### Band gaps of crystals that contain lithium

Table 1 gives calculated values of band gaps for 8 crystals that contain lithium. The calculations used LDA and were run in SIESTA 5.4.2. The crystal structures were relaxed beforehand with PBE. The column of mean atomic masses is derived from the formulas, not from the calculations.

| crystal | structure | band gap (eV) | mean atomic mass (u) |
|---|---|---|---|
| Li3PSeS3 | Cm | 2.40 | 28.4 |
| Li3PSeS3 | Aem2 | 2.35 | 28.4 |
| RbLiS2 | P3m1 | 0.93 | 39.1 |
| LiAgO | P-42m | 0.77 | 43.6 |
| Li6BiSb | P-6m2 | 0.40 | 46.5 |
| Li4InAgSn2 | R-3m | 0.00 | 61.0 |
| NaLiHg2Te2 | P-3m1 | 0.00 | 114.4 |
| Li3Mn2Zn3 | P4mm | 0.00 | 40.9 |

In most cases, a larger band gap goes with a lower mean atomic mass. One exception concerns Li6BiSb and Li3Mn2Zn3. Of the two, Li6BiSb has the larger band gap, at 0.40 eV compared with 0.00 eV. Its mean atomic mass of 46.5 u is nevertheless higher than the 40.9 u found for Li3Mn2Zn3. The mean band gap is 1.89 eV over the 3 crystals that contain sulfur. Over all other crystals it is 0.23 eV. Measured band gaps are usually larger than those obtained with LDA.